Calculated with r2SCAN+D3(BJ) in the unnamed plane-wave code, the maximum shift of a host atom and maximum gap near the Fermi level of 13 point defects in crystals that contain oxygen are collected in the table below.

| crystal | crystal structure | defect | max. shift of a host atom (Å) | max. gap near the Fermi level (eV) |
|---|---|---|---|---|
| HgO | Pnma | Hg interstitial, cell of 33 atoms | 0.743 | 0.736 |
| LaGaSe2O | Pca2_1 | O vacancy, cell of 39 atoms | 0.616 | 0.906 |
| Cu3AgO2 | R-3m | Ag vacancy, cell of 23 atoms | 0.289 | 1.066 |
| AlGaIn2O6 | P-6m2 | O vacancy (next to 1 Al), cell of 29 atoms | 0.168 | 1.277 |
| SnPbO3 | Cmcm | Sn vacancy, cell of 29 atoms | 1.266 | 1.737 |
| AgCNO | Cmcm | Ag interstitial, cell of 33 atoms | 1.477 | 1.820 |
| ZnCdC2O6 | R-3 | C vacancy, cell of 39 atoms | 0.150 | 1.853 |
| Bi2SeO5 | Aem2 | O vacancy (site 5 of 6), cell of 31 atoms | 0.314 | 2.046 |
| La5YO9 | Cm | O vacancy (site 4 of 9), cell of 44 atoms | 0.134 | 3.471 |
| Si3SnO8 | C2/m | Si vacancy (site 2 of 2), cell of 47 atoms | 0.242 | 3.811 |
| LiTaO3 | R3c | Li interstitial, cell of 41 atoms | 0.447 | 4.081 |
| Y2O3 | Ia-3 | Y vacancy (site 2 of 2), cell of 39 atoms | 0.234 | 4.455 |
| LiHO | P4/nmm | H interstitial, cell of 49 atoms | 1.786 | 4.486 |

The largest maximum gap near the Fermi level in the table belongs to the H interstitial in LiHO, at 4.486 eV, and the smallest to the Hg interstitial in HgO, at 0.736 eV. Across the table, the maximum gap near the Fermi level says little about the maximum shift of a host atom. The Ag interstitial in AgCNO and the C vacancy in ZnCdC2O6 have nearly the same maximum gap near the Fermi level, 1.820 eV and 1.853 eV, but clearly different maximum shifts of a host atom: 1.477 Å and 0.150 Å.